Each row of the table is one of 9 crystals that contain palladium, and the columns give the net spin moment per atom, degree of spin polarisation near the Fermi level and Fermi velocity. These numbers were not measured but calculated, with r2SCAN+rVV10 in VASP. Before these calculations, the crystal structures had been relaxed with PBEsol.

```
crystal,structure,net moment per atom (μB),degree of spin polarisation (%),mean Fermi velocity (×10⁵ m/s)
MnPd2Sb,Heusler,1.1,6.60,6.610
Mn2CoPd,P4/mmm,2.3,41.71,4.885
MnFePdPt,P4mm,2.0,48.08,5.283
Fe2PdPt,I4/mmm,1.7,51.72,4.836
FeNiPdPt,P2/m,1.2,62.55,3.521
FePd,R-3m,1.6,66.76,4.190
CoNiPd2,Pmm2,0.8,69.83,3.760
FePd,NiAs type,1.7,72.51,3.615
Fe3Pd,Cu3Au type,2.2,74.33,3.046
```

Of all the crystals in the table, MnPd2Sb has the highest Fermi velocity, at 6.610 ×10⁵ m/s, and Fe3Pd has the lowest Fermi velocity, at 3.046 ×10⁵ m/s. In this table, a higher Fermi velocity mostly comes with a lower degree of spin polarisation near the Fermi level. We should read this as a tendency, since not every pair of crystals follows it. We can see an exception when we compare CoNiPd2 with FeNiPdPt. CoNiPd2 has the higher Fermi velocity (3.760 ×10⁵ m/s against 3.521 ×10⁵ m/s), and yet its degree of spin polarisation near the Fermi level of 69.83 % is higher than the 62.55 % of FeNiPdPt. If we pick out the 3 crystals that contain manganese, their mean Fermi velocity comes to 5.593 ×10⁵ m/s. The others have a mean Fermi velocity of 3.828 ×10⁵ m/s.